The following table summarises the volume per atom and estimated Vickers hardness of 8 elemental crystals, each calculated with PET-OMat-S as implemented in UPET 0.3.1.

\begin{tabular}{lrr}
\hline
crystal & volume per atom (Å³) & estimated Vickers hardness (GPa) \\
\hline
Sn (P6\_3/mmc) & 36.8 & 2.76 \\
Ge (Ia-3) & 21.8 & 5.07 \\
Si (C2/m) & 21.2 & 7.81 \\
Si (Ia-3) & 18.4 & 7.69 \\
Si (R-3) & 18.2 & 8.34 \\
C (diamond) & 5.7 & 74.47 \\
C (R-3) & 5.7 & 71.21 \\
C (P4\_32\_12) & 5.7 & 77.18 \\
\hline
\end{tabular}

In most cases, a higher estimated Vickers hardness goes together with a smaller volume per atom. Si (C2/m) is an exception to this trend: its estimated Vickers hardness is higher than that of Si (Ia-3) (7.81 GPa against 7.69 GPa), yet its volume per atom is larger (21.2 Å³ against 18.4 Å³). For the 3 crystals that contain carbon, the mean volume per atom comes to 5.7 Å³. The other crystals give a mean of 23.3 Å³.